# The surface energy and mean nearest-neighbour distance of films with (11-20) faces, calculated

Listed below are 10 films with (11-20) faces with their surface energy and mean nearest-neighbour distance. All values were calculated with PET-OMat-S, using UPET 0.3.1.

| crystal | crystal structure | film | surface energy (J/m²) | mean nearest-neighbour distance (Å) |
|---|---|---|---|---|
| WMoN2(11-20) | P6_3/mmc | 7.2 Å | 2.24 | 2.107 |
| HfNbCN(11-20) | R3m | 9.6 Å | 2.64 | 2.162 |
| ZrHfC2(11-20) | R-3m | 6.6 Å | 3.11 | 2.172 |
| NiS(11-20) | R3m | 14.1 Å | 0.48 | 2.203 |
| Co2PBr(11-20) | P-6m2 | 9.8 Å | 0.60 | 2.247 |
| AlCo2(11-20) | P-3m1 | 5.9 Å | 2.08 | 2.412 |
| Al2Ga3Sb2As3(11-20) | R3m | 8.3 Å | 0.49 | 2.513 |
| ZrS(11-20) | WC type | 5.2 Å | 1.30 | 2.575 |
| Li2Zn(11-20) | R3m | 5.7 Å | 0.49 | 2.661 |
| SnPbTeS(11-20) | R3m | 6.6 Å | 0.36 | 2.748 |

Broadly, as the surface energy rises here, the mean nearest-neighbour distance falls. One exception: ZrS(11-20) has a higher surface energy than NiS(11-20), 1.30 J/m² against 0.48 J/m², but a larger mean nearest-neighbour distance, 2.575 Å against 2.203 Å.